Below are surface energy, electron affinity and ionisation energy of 10 films with (010) faces. None of the values is measured. They were computed in CP2K with PBEsol.

```
crystal           crystal structure    film  surface energy (J/m²)  electron affinity (eV)  ionisation energy (eV)
RbPbI3(010)                    Pnma   7.1 Å                  0.218                     3.2                   5.940
Zn5TeSe2S2(010)                Imm2   4.0 Å                  0.339                     3.2                   5.107
TiO2(010)                      Pnma   3.7 Å                  0.406                     4.3                   7.890
In3Sb2P(010)                   Imm2  20.1 Å                  0.429                     4.4                   4.466
V2CdO6(010)                    C2/m   5.4 Å                  0.434                     5.1                   7.663
CdPbO2(010)                  P2_1/m   6.0 Å                  0.466                     3.0                   4.919
Ga2In2SbAs3(010)                 Cm   6.3 Å                  0.530                     4.7                   4.843
HfTiO4(010)                      Pc  15.8 Å                  0.854                     4.9                   8.005
GeSnN2(010)                    Ima2   3.8 Å                  1.102                     3.9                   4.939
AlHO2(010)                     Pnma   5.7 Å                  1.572                     2.8                   7.188
```

No crystal here exceeds V2CdO6(010) in electron affinity, at 5.1 eV. None falls below AlHO2(010), at 2.8 eV. There is no clear pattern between the electron affinity and the ionisation energy in this data.